Below are 9 films with (11-20) faces. For each, minimum direct gap and mean nearest-neighbour distance were computed with PBEsol in Quantum ESPRESSO.

```
crystal             crystal structure    film  minimum direct gap (eV)  mean nearest-neighbour distance (Å)
Zn2Cd3Se2S3(11-20)                R3m   4.1 Å                      2.2                                2.356
CdPbS2(11-20)                    R-3m   8.0 Å                      1.7                                2.567
Al2O3(11-20)                      R3m   9.1 Å                      3.5                                1.802
AlGa4Sb5(11-20)                   R3m   4.3 Å                      1.3                                2.608
AlGa4As5(11-20)                   R3m   4.0 Å                      1.8                                2.396
CdTe(11-20)                  wurtzite  13.8 Å                      1.3                                2.780
Al3GaO6(11-20)                    R-3   7.3 Å                      3.0                                1.811
GaTlAsP(11-20)                   P3m1   8.2 Å                      1.0                                2.440
CdPb3S4(11-20)                   R-3m  10.2 Å                      0.6                                2.658
```

Crystals with a larger mean nearest-neighbour distance tend to have a smaller minimum direct gap. Compare AlGa4Sb5(11-20) with GaTlAsP(11-20). The mean nearest-neighbour distance is 2.608 Å for AlGa4Sb5(11-20) and 2.440 Å for GaTlAsP(11-20). The minimum direct gap is 1.3 eV and 1.0 eV. So AlGa4Sb5(11-20) has the larger mean nearest-neighbour distance and yet the larger minimum direct gap. At the top for mean nearest-neighbour distance stands CdTe(11-20), with 2.780 Å. At the bottom stands Al2O3(11-20), with 1.802 Å.